# Crystals that contain chlorine, calculated maximum zone-centre phonon frequency without LO shift, formation energy and mean nearest-neighbour distance

Calculated maximum zone-centre phonon frequency without LO shift, formation energy and mean nearest-neighbour distance for 17 crystals that contain chlorine. Method PET-OMat-S, program UPET.

| crystal | structure | max. phonon at Γ, no LO shift (cm⁻¹) | formation energy (eV/atom) | mean nearest-neighbour distance (Å) |
|---|---|---|---|---|
| Ti4HCl | P2/m | 857.7 | -0.30 | 2.2704 |
| Cd2BiCl | P-6m2 | 155.0 | -0.36 | 2.9636 |
| Cu5AuCl6 | R3 | 267.4 | -0.43 | 2.3223 |
| MgCdAsCl | P3m1 | 295.8 | -0.66 | 2.5731 |
| LiVNCl | P-6m2 | 599.0 | -0.73 | 2.2262 |
| Na3VAs2Cl2 | Fmm2 | 399.2 | -0.77 | 2.4686 |
| CsAu2Cl3 | Cmcm | 288.7 | -0.84 | 2.7036 |
| La5Pb3Cl | P6_3/mcm | 193.4 | -0.96 | 3.2486 |
| MnTl2CoCl6 | P-3m1 | 260.0 | -1.09 | 2.6315 |
| ZnSnPbCl6 | P312 | 244.4 | -1.19 | 2.6070 |
| NaAgCl2 | R-3m | 181.1 | -1.26 | 2.8199 |
| K2Cd2I3Cl3 | P-4m2 | 251.3 | -1.27 | 2.9422 |
| KTiAsCl2 | P-6m2 | 252.1 | -1.30 | 2.6058 |
| CaMgAsCl | Pmm2 | 323.9 | -1.31 | 2.6535 |
| K2MoBr3Cl3 | R3m | 305.0 | -1.41 | 2.7184 |
| Ca2SbCl | P3m1 | 229.8 | -1.54 | 2.9120 |
| Cs2YInBrCl5 | I4mm | 259.8 | -2.05 | 2.9262 |

In most rows a larger mean nearest-neighbour distance goes with a lower maximum zone-centre phonon frequency without LO shift. Counterexample: mean nearest-neighbour distance of K2MoBr3Cl3 is larger than that of KTiAsCl2 (2.7184 Å, 2.6058 Å), yet the maximum zone-centre phonon frequency without LO shift of K2MoBr3Cl3 is higher (305.0 cm⁻¹, 252.1 cm⁻¹). Range of mean nearest-neighbour distance: from 2.2262 Å for LiVNCl to 3.2486 Å for La5Pb3Cl.